### Table of germanium vacancies in crystals that contain germanium with maximum shift of a host atom and outward shift of the neighbours

The following table holds maximum shift of a host atom and outward shift of the neighbours of 10 germanium vacancies in crystals that contain germanium, as computed with Tersoff in LAMMPS.

```
crystal  crystal structure                                                                                         defect  max. shift of a host atom (Å)  mean outward shift of neighbours (Å)
Si7Ge                   Pm                                                                   Ge vacancy, cell of 31 atoms                           0.22                                 0.188
Si2Ge                 C2/m                                                                   Ge vacancy, cell of 35 atoms                           0.23                                 0.186
Si5Ge                   Pm                                                     Ge vacancy (site 2 of 2), cell of 23 atoms                           0.20                                 0.154
SiGe2                 C2/m  Ge vacancy (next to 3 Ge and 1 Si), +0.5% biaxial strain in the (001) plane, cell of 35 atoms                           0.20                                 0.150
SiGe                   R3m                                           Ge vacancy (next to 1 Ge and 3 Si), cell of 31 atoms                           0.14                                 0.128
SiGe3                 P3m1                                                     Ge vacancy (site 8 of 9), cell of 47 atoms                           0.24                                 0.114
SiGe11                  Cm                                                   Ge vacancy (site 11 of 11), cell of 23 atoms                           0.14                                 0.096
SiGe7                P-4m2                                                     Ge vacancy (site 3 of 4), cell of 31 atoms                           0.10                                 0.096
Si3Ge5                P3m1                                                     Ge vacancy (site 4 of 5), cell of 31 atoms                           0.14                                 0.081
Si11Ge3                R3m                                                    Ge vacancy (next to 4 Ge), cell of 41 atoms                           0.14                                 0.060
```

- We see a general tendency for a larger maximum shift of a host atom to go with a larger outward shift of the neighbours.
- Compare the Ge vacancy in SiGe3 with the Ge vacancy in Si5Ge: the maximum shift of a host atom of the Ge vacancy in SiGe3 is larger (0.24 Å against 0.20 Å), and still its outward shift of the neighbours is smaller, at 0.114 Å against 0.154 Å.
- The Ge vacancy in SiGe3 has the largest maximum shift of a host atom in the table, at 0.24 Å, and the Ge vacancy in SiGe7 the smallest, at 0.10 Å.